For 9 crystals that contain oxygen I ran PBEsol+D3(BJ)+U calculations in VASP to get the band gaps. The values are in the table. The crystal structures had been relaxed with PBE before these calculations. Unlike the other columns, the mean atomic mass is not computed but read off the formula.

| crystal | mean atomic mass (u) | band gap (eV) |
|---|---|---|
| Mg3Cu2O5 (Immm) | 28.00 | 0.000 |
| Mg3Sn2O5 (Immm) | 39.03 | 0.000 |
| AlCuSnO4 (Imma) | 39.03 | 0.000 |
| Ga3InO6 (R3) | 42.00 | 1.795 |
| Sr2InCu3O7 (Pmmm) | 45.59 | 0.000 |
| GdGa3O6 (R3) | 46.24 | 2.413 |
| LaCuO2 (R-3m) | 58.61 | 3.131 |
| LaAgO2 (R-3m) | 69.69 | 2.821 |
| LaAuO2 (R-3m) | 91.97 | 2.601 |

The series LaCuO2 3.131 eV, LaAgO2 2.821 eV, LaAuO2 2.601 eV shows the band gap going down with each step down the group. The band gap and the mean atomic mass tend to rise together in this table, although a few rows break the pattern. One exception is LaCuO2: its band gap is larger than that of LaAuO2 (3.131 eV against 2.601 eV), yet its mean atomic mass is lower (58.61 u against 91.97 u).